### Results for the density of states near the Fermi level and maximum shift of a host atom of hydrogen interstitials

The table lists the density of states near the Fermi level and maximum shift of a host atom of 11 hydrogen interstitials, calculated with PBE in the unnamed code.

| crystal | crystal structure | defect | DOS within 0.4 eV of the Fermi level (states/eV per atom) | max. shift of a host atom (Å) |
|---|---|---|---|---|
| TaV4Cr | F-43m | H interstitial, cell of 25 atoms | 0.7 | 0.11 |
| Nb2CN | P3m1 | H interstitial, cell of 37 atoms | 0.6 | 0.12 |
| WMo | Cmmm | H interstitial, cell of 33 atoms | 0.6 | 0.07 |
| AgO | P4_2/mmc | H interstitial, cell of 33 atoms | 0.5 | 0.45 |
| TiTaAl4 | Amm2 | H interstitial, cell of 37 atoms | 0.4 | 0.08 |
| AlIn6 | C2/m | H interstitial, cell of 36 atoms | 0.4 | 0.31 |
| SrCaCu10 | P6/mmm | H interstitial, cell of 37 atoms | 0.4 | 0.07 |
| TiW2B6 | R-3m | H interstitial, cell of 37 atoms | 0.4 | 0.07 |
| AlAg | Pmmn | H interstitial, −1.2% biaxial strain in the (010) plane, cell of 33 atoms | 0.3 | 0.19 |
| In3Cu5O4 | P2 | H interstitial, cell of 25 atoms | 0.1 | 0.74 |
| NbN | WC type | H interstitial, −0.8% biaxial strain in the (0001) plane, cell of 37 atoms | 0.1 | 0.06 |

The density of states near the Fermi level and the maximum shift of a host atom did not follow each other in any evident way. The extremes of the maximum shift of a host atom were 0.74 Å for the H interstitial in In3Cu5O4 and 0.06 Å for the H interstitial in NbN.